Point defects in crystals that contain ruthenium: density of states near the Fermi level, change in volume per atom and distance to the site's neighbours

Below are the density of states near the Fermi level, change in volume per atom and distance to the site's neighbours of 15 point defects in crystals that contain ruthenium, all calculated in VASP at the PBE level.

| crystal | crystal structure | defect | DOS within 0.4 eV of the Fermi level (states/eV per atom) | change in volume (%) | mean distance to neighbours (Å) |
|---|---|---|---|---|---|
| Al3Ru2 | I4/mmm | 6.67% Ga | 0.3 | 0.12 | 2.795 |
| TiRu | CsCl type | 12.5% Zn | 0.4 | −0.82 | 2.677 |
| Al8CoCuRu2 | P4/mmm | Fe-doped, cell of 48 atoms | 0.4 | −0.81 | 2.500 |
| Ir3RuO8 | Cmmm | Sb-doped, cell of 24 atoms | 0.5 | 1.70 | 2.032 |
| Al2CoRu | Heusler | Mo-doped, cell of 32 atoms | 0.5 | 1.10 | 2.629 |
| LaRu2P2 | I4/mmm | Ba-doped, cell of 25 atoms | 0.5 | 2.51 | 3.386 |
| IrRu3O8 | Pmmm | Sb-doped, cell of 24 atoms | 0.6 | 2.17 | 2.023 |
| TaRuN | P4/nmm | As-doped, cell of 24 atoms | 0.6 | 19.67 | 2.792 |
| ScRu3C | Pm-3m | 12.5% Hf | 0.6 | −0.01 | 2.862 |
| SrNbRu2Si2 | P4mm | W-doped, cell of 24 atoms | 0.7 | −1.43 | 2.785 |
| LiCrRu2 | Heusler | Ir-doped, cell of 32 atoms | 0.8 | 0.14 | 2.535 |
| IrRu4 | P-3m1 | 12.5% Mn | 0.9 | −1.88 | 2.626 |
| Ru | fcc | Au-doped, cell of 27 atoms | 1.1 | 0.96 | 2.761 |
| AgIrRu2 | Pmmm | 6.25% Pd | 1.2 | 0.21 | 2.795 |
| Fe2Ni3PdRu2 | P4mm | 16.7% Ag | 1.2 | 3.31 | 2.686 |

The distance to the site's neighbours is largest for Ba-doped LaRu2P2, at 3.386 Å, and smallest for Sb-doped IrRu3O8, at 2.023 Å. The distance to the site's neighbours does not follow the density of states near the Fermi level in any clear way here. Mean distance to the site's neighbours: 2.369 Å for the 4 crystals that contain iridium, 2.764 Å for the rest.